Properties of crystals that contain oxygen: mean nearest-neighbour distance and density

For each of 16 crystals that contain oxygen, the table records the mean nearest-neighbour distance and density as calculated with MACE-MPA-0+D3(BJ) in MACE.

| crystal | structure | mean nearest-neighbour distance (Å) | density (g/cm³) |
|---|---|---|---|
| ZrHf2SiO8 | I-4 | 1.89 | 7.819 |
| SrSnO3 | P4/mbm | 2.17 | 6.279 |
| ZrSb2H2O6 | P-3m1 | 1.84 | 4.334 |
| ZrHfTiSiO8 | I-4 | 1.82 | 6.297 |
| TiSnO3 | P4mm | 1.97 | 5.066 |
| SiGePb2O8 | I-4 | 1.81 | 7.946 |
| CaSnO3 | cubic perovskite | 2.19 | 5.193 |
| MgZrAl2O6 | P4/mmm | 1.95 | 4.625 |
| ZrHf3O8 | R-3m | 2.18 | 9.621 |
| LiTaO3 | P4/mbm | 2.06 | 6.848 |
| CaZrTiPbO6 | Pm | 2.02 | 5.762 |
| SrLi2Nb2O7 | I4/mmm | 2.05 | 4.593 |
| CaZrAl2O6 | I-42m | 1.96 | 4.737 |
| SnSiO4 | F-43m | 1.67 | 2.561 |
| MgZn2In2O6 | R3m | 2.01 | 5.578 |
| ZnO | P6_3mc | 1.99 | 5.558 |

No crystal in the table exceeds the density of ZrHf3O8, which is 9.621 g/cm³, and none falls below that of SnSiO4, which is 2.561 g/cm³. Within this set, knowing the density of a crystal says little about its mean nearest-neighbour distance. Among the entries, 3 crystals contain hafnium. Their mean density is 7.912 g/cm³, while that of the others is 5.314 g/cm³.